Shown below are 8 films with (11-20) faces with their electron affinity, minimum direct gap and ionisation energy. All values were calculated with AM05 using Quantum ESPRESSO 7.5. All structures used here had previously been relaxed with PBE.

| crystal | crystal structure | film | electron affinity (eV) | minimum direct gap (eV) | ionisation energy (eV) |
|---|---|---|---|---|---|
| InN(11-20) | wurtzite | 9.0 Å | 4.92 | 0.41 | 5.31 |
| GaInSb2(11-20) | R3m | 11.4 Å | 4.04 | 0.45 | 4.49 |
| NaBiTe2(11-20) | R-3m | 4.5 Å | 3.22 | 1.75 | 4.79 |
| GaBPN(11-20) | R3m | 9.6 Å | 4.15 | 0.87 | 5.02 |
| CdHg2S3(11-20) | P3m1 | 8.5 Å | 4.73 | 0.95 | 5.68 |
| Li2NbBiO6(11-20) | R-3 | 10.5 Å | 6.27 | 0.90 | 7.07 |
| BeTe(11-20) | wurtzite | 16.0 Å | 3.01 | 2.19 | 5.16 |
| Si5Ge(11-20) | P3m1 | 7.8 Å, H-capped | 3.45 | 1.17 | 4.62 |

Among these crystals, the minimum direct gap is largest for BeTe(11-20) and smallest for InN(11-20), at 2.19 eV and 0.41 eV respectively. The minimum direct gap and the electron affinity broadly move in opposite directions: where the minimum direct gap is larger, the electron affinity is mostly smaller. The trend does not hold everywhere. Compared with GaInSb2(11-20), CdHg2S3(11-20) has a larger minimum direct gap (0.95 eV against 0.45 eV), but its electron affinity is larger (4.73 eV against 4.04 eV).